Calculations with PBEsol in VASP 6.6.1 gave the change in volume per atom and distance to the site's neighbours of 12 point defects in crystals that contain oxygen, which the table reports.

| crystal | crystal structure | defect | change in volume (%) | mean distance to neighbours (Å) |
|---|---|---|---|---|
| SiGeO4 | P2_1/c | 25% In | 7.551 | 2.060 |
| TaNO | P2_1/c | S-doped, cell of 24 atoms | 4.679 | 2.341 |
| MgO | rock salt | Au-doped, cell of 32 atoms | 3.555 | 2.264 |
| MgZn2CdO4 | Pm | 12.5% In | 2.429 | 2.084 |
| PbTiO3 | P4mm | 12.5% Ga | 1.702 | 2.542 |
| NaSn2BiO6 | R3 | Sb-doped, cell of 30 atoms | 1.602 | 2.072 |
| Mg2SnO4 | spinel | In-doped, cell of 28 atoms | 0.898 | 2.050 |
| Ba3In2O6 | I4/mmm | 16.7% F | 0.707 | 2.383 |
| Mg2ZnCdO4 | Pm | Fe-doped, −1% biaxial strain in the (001) plane, cell of 32 atoms | 0.235 | 1.949 |
| HfO2 | P4_2/nmc | 6.25% Si, +3% biaxial strain in the (001) plane | -0.297 | 1.680 |
| BaSrO2 | C2/m | 11.1% La, −3.6% biaxial strain in the (11-20) plane | -0.377 | 2.458 |
| K2MoO4 | C2/m | Sr-doped, cell of 28 atoms | -1.614 | 2.574 |

Ordering the crystals by change in volume per atom gives no recognisable order in the distance to the site's neighbours. SiGeO4 with 25% In shows the largest change in volume per atom in the table, 7.551 %. The smallest change in volume per atom, -1.614 %, belongs to Sr-doped K2MoO4.